### Point defects in crystals that contain aluminium and their calculated density of states near the Fermi level and defect formation energy

We consider 14 point defects in crystals that contain aluminium. Their density of states near the Fermi level and defect formation energy were calculated at the r2SCAN level with GPAW and are listed in the table.

| crystal | crystal structure | defect | DOS within 0.4 eV of the Fermi level (states/eV per atom) | defect formation energy (eV) |
|---|---|---|---|---|
| Zr6AlSn | Pm-3 | Sn vacancy, cell of 31 atoms | 1.153 | 4.20 |
| Ti2NbAl9 | C2/m | Al vacancy (site 4 of 4), cell of 23 atoms | 0.483 | 2.56 |
| TiV3Al2C2 | P3m1 | Al-on-V antisite (site 1 of 3), cell of 32 atoms | 0.472 | 1.68 |
| BaAl9Fe2 | P6/mmm | Al interstitial, cell of 25 atoms | 0.424 | 1.44 |
| MgAl2 | I4/mmm | Al vacancy, cell of 26 atoms | 0.395 | 0.74 |
| Al2Ni | CdI2 type | H interstitial, cell of 28 atoms | 0.376 | 0.34 |
| Al4CuRu | R-3m | Ru vacancy, cell of 23 atoms | 0.371 | 1.77 |
| Al5Ni | P2/m | Ni-on-Al antisite (next to 8 Al and 4 Ni), cell of 36 atoms | 0.346 | -0.15 |
| LiAl2Rh | Heusler | Al-on-Rh antisite, cell of 32 atoms | 0.295 | 2.17 |
| TiAl6W | C2/m | C interstitial, cell of 25 atoms | 0.273 | 1.45 |
| MgAl2Cu | Cmcm | Cu vacancy, cell of 31 atoms | 0.263 | 1.34 |
| AlMoB | Cmcm | Al vacancy, cell of 29 atoms | 0.231 | 1.49 |
| Al4Bi2SbP | P3m1 | P vacancy, cell of 31 atoms | 0.138 | 3.54 |
| Al2InPN2 | P3m1 | P-on-N antisite (next to 1 Al), cell of 24 atoms | 0.049 | 1.76 |

The defect formation energy ranges from -0.15 eV for the Ni-on-Al antisite in Al5Ni to 4.20 eV for the Sn vacancy in Zr6AlSn. For these crystals, knowing the density of states near the Fermi level says little about the defect formation energy. Each defect is neutral, and its energy is defined for atoms exchanged with the pure elements.